Crystals that contain arsenic compared by formation energy, density and mean nearest-neighbour distance

The table lists the formation energy, density and mean nearest-neighbour distance of 11 crystals that contain arsenic, all calculated with PBEsol+D3(BJ) in GPAW 26.7.0.

| crystal | formation energy (eV/atom) | density (g/cm³) | mean nearest-neighbour distance (Å) |
|---|---|---|---|
| Al4AsP3 (Amm2) | -0.47 | 2.8 | 2.363 |
| Al3AsP2 (P3m1) | -0.46 | 2.9 | 2.366 |
| Al2AsP (Pmn2_1) | -0.43 | 3.1 | 2.373 |
| Ga3AsP2 (P3m1) | -0.31 | 4.6 | 2.368 |
| GaAlAs2 (P3m1) | -0.30 | 4.6 | 2.437 |
| B3AsP2 (P3m1) | -0.29 | 3.9 | 1.956 |
| In3AsP2 (P3m1) | -0.15 | 5.2 | 2.532 |
| In2AsP (Pmn2_1) | -0.14 | 5.4 | 2.539 |
| ZnSnAs2 (I-42d) | -0.10 | 5.7 | 2.466 |
| ZnGeAsP (P3m1) | -0.07 | 4.9 | 2.331 |
| AlIn2Sb2As (P3m1) | -0.06 | 5.4 | 2.607 |

A higher formation energy usually comes with a higher density here, with some exceptions. The trend fails for ZnGeAsP and In2AsP. ZnGeAsP leads in formation energy, -0.07 eV/atom to -0.14 eV/atom, and yet its density of 4.9 g/cm³ is lower than the 5.4 g/cm³ of In2AsP.

Split the table: the 3 crystals that contain indium average 5.3 g/cm³ in density, the remaining ones 4.1 g/cm³. The density spans from Al4AsP3, at 2.8 g/cm³, to ZnSnAs2, at 5.7 g/cm³.